Computed surface energy, electron affinity and band gap, films with (11-20) faces that contain oxygen

The following table holds calculated surface energy, electron affinity and band gap for 9 films with (11-20) faces that contain oxygen. We run all calculations with PBEsol in SIESTA 5.4.2.

```
crystal           crystal structure    film  surface energy (J/m²)  electron affinity (eV)  band gap (eV)
LiInO2(11-20)                  R-3m   7.9 Å                    1.6                   3.902           1.33
ScZnInO4(11-20)                 R3m   5.1 Å                    1.3                   3.512           1.78
Li2NbBiO6(11-20)                R-3   7.8 Å                    1.1                   6.055           0.94
Na2TaNbO6(11-20)                R-3  11.0 Å                    1.1                   3.614           2.68
InAgO2(11-20)                  R-3m   9.8 Å                    1.0                   4.594           0.48
LiNbO3(11-20)                   R3c  10.3 Å                    1.2                   3.905           3.04
AlInO3(11-20)                   R3c   5.2 Å                    1.4                   4.803           1.65
AlAgO2(11-20)              P6_3/mmc   5.8 Å                    1.5                   3.890           1.59
La2LuYO6(11-20)                P3m1   3.8 Å                    1.1                   0.999           3.31
```

At the top of the range for band gap stands La2LuYO6(11-20) with 3.31 eV. At the bottom stands InAgO2(11-20) with 0.48 eV. Most crystals that have a larger electron affinity show a smaller band gap.

One departure is seen for LiNbO3(11-20), whose electron affinity of 3.905 eV is larger than the 3.512 eV of ScZnInO4(11-20), while its band gap of 3.04 eV is larger than the 1.78 eV of ScZnInO4(11-20). Averaging the band gap gives 1.31 eV over the 4 crystals that contain indium and 2.31 eV over the others.